## Computed density and longitudinal speed of sound for a set of crystals of space group P1 that contain oxygen

This table reports calculated density and longitudinal speed of sound for 12 crystals of space group P1 that contain oxygen. All values come from SevenNet-l3i5 calculations performed in SevenNet.

| crystal | density (g/cm³) | longitudinal speed of sound (km/s) |
|---|---|---|
| Li4AlGa3O8 | 3.7 | 6.33 |
| AlGa3Pb2O8 | 5.9 | 4.07 |
| CsAlSiO4 | 3.5 | 4.94 |
| LuYSiGeO7 | 5.3 | 6.23 |
| ZrHfTi2N4O2 | 6.4 | 6.94 |
| ScGaSiGeO7 | 4.2 | 7.04 |
| TaSbO5 | 6.4 | 6.51 |
| Li4Al3GaO8 | 3.0 | 7.30 |
| ZrHf3O8 | 8.8 | 5.93 |
| RbKIn2B2P4H2O18 | 3.4 | 5.15 |
| GaInP2N4O2 | 4.3 | 6.34 |
| SiGe3N4O2 | 4.1 | 6.56 |

Among the crystals in the table, Li4Al3GaO8 has the highest longitudinal speed of sound, at 7.30 km/s, and AlGa3Pb2O8 has the lowest longitudinal speed of sound, at 4.07 km/s. No consistent tendency in the longitudinal speed of sound can be read from the density for this set of crystals.